Listed here are the distance to the site's neighbours, change in volume per atom and maximum gap near the Fermi level of 18 point defects in crystals that contain arsenic. All values were obtained from r2SCAN+rVV10 calculations run in the unnamed plane-wave code.

```
crystal     crystal structure                      defect  mean distance to neighbours (Å)  change in volume (%)  max. gap near the Fermi level (eV)
Li3AsO4                Pmn2_1  Cl-doped, cell of 32 atoms                             2.32                  5.82                                 2.7
Cu3AsS4                Pmn2_1  Te-doped, cell of 32 atoms                             2.52                  2.59                                 0.9
Ga3In4AsP6                 Cm  Sn-doped, cell of 28 atoms                             2.67                  2.54                                 0.7
GeAs2Te4                 R-3m                    12.5% Bi                             3.08                  2.51                                 0.3
Ge2As2Te5               P-3m1                      25% Sn                             3.09                  2.42                                 0.2
AlBAs2                  P-4m2                    6.25% Si                             2.40                  1.50                                 0.9
Cd2Si2As3P                 C2  Se-doped, cell of 32 atoms                             2.59                  1.46                                 1.1
Li4Zn4AsP3              P-43m  Sn-doped, cell of 48 atoms                             2.60                  1.39                                 1.0
Al3As2P                  P3m1  Ge-doped, cell of 24 atoms                             2.45                  1.35                                 1.4
ZnGa2SiAs4              I-42m  In-doped, cell of 40 atoms                             2.59                  1.15                                 1.3
Zn2GeSnAs4                I-4  Pb-doped, cell of 40 atoms                             2.68                  0.50                                 0.4
Sn2AsPCl2                  Pm                       25% S                             2.56                  0.48                                 1.6
GaAs                 wurtzite  Ag-doped, cell of 36 atoms                             2.51                  0.42                                 0.7
Ba2MgAs2               Cmc2_1  Rb-doped, cell of 30 atoms                             3.41                  0.22                                 1.3
MgGeAs2                 I-42d   P-doped, cell of 32 atoms                             2.41                 −0.09                                 0.9
GaAlAs2                    Cm  Zn-doped, cell of 36 atoms                             2.43                 −0.14                                 1.6
ZnSnAs2                 I-42d  Cu-doped, cell of 32 atoms                             2.36                 −0.85                                 0.2
AgBiAsI                   R3m                     14.3% S                             2.85                 −1.06                                 0.4
```

No clear relation between maximum gap near the Fermi level and change in volume per atom is seen in this table. The 3 crystals that contain tin have a mean change in volume per atom of 0.04 %. For the remaining crystals it is 1.47 %.